### Calculated net spin moment per atom and volume per atom of crystals that contain platinum

Calculations with PBE+U, run in VASP 6.6.1, supply the net spin moment per atom and volume per atom of the 10 crystals that contain platinum in the table. The formula alone determines the mean atomic mass, so this column is not a calculated result.

```
crystal       structure  net moment per atom (μB)  mean atomic mass (u)  volume per atom (Å³)
CsNiPtF6           Imma                      0.19                  55.6                 17.24
GdPt2Sn2         P4/nmm                      0.00                 157.0                 22.50
Gd6Al4Ag12Pt      Im-3m                      1.98                 110.5                 21.34
Eu3Al4Pt4          Cmcm                      1.96                 122.2                 22.25
Eu2Ni6PtP4       Pmn2_1                      1.08                  75.0                 14.56
LiCoPtO4           Imma                      0.00                  46.4                 10.56
EuGa4Pt          P2_1/m                      0.00                 104.3                 19.74
Gd6Fe7Pt16        Fm-3m                      1.00                 153.6                 17.49
Gd2PtB10           Pbam                      0.00                  47.5                 10.50
GdPt2P2          P4/nmm                      1.42                 121.9                 17.53
```

The volume per atom ranges from 10.50 Å³ for Gd2PtB10 to 22.50 Å³ for GdPt2Sn2. A higher mean atomic mass usually goes with a larger volume per atom, although the trend is not strict. Gd6Fe7Pt16 and Gd6Al4Ag12Pt run against this trend: Gd6Fe7Pt16 has the higher mean atomic mass (153.6 u against 110.5 u), yet its volume per atom is smaller, 17.49 Å³ against 21.34 Å³.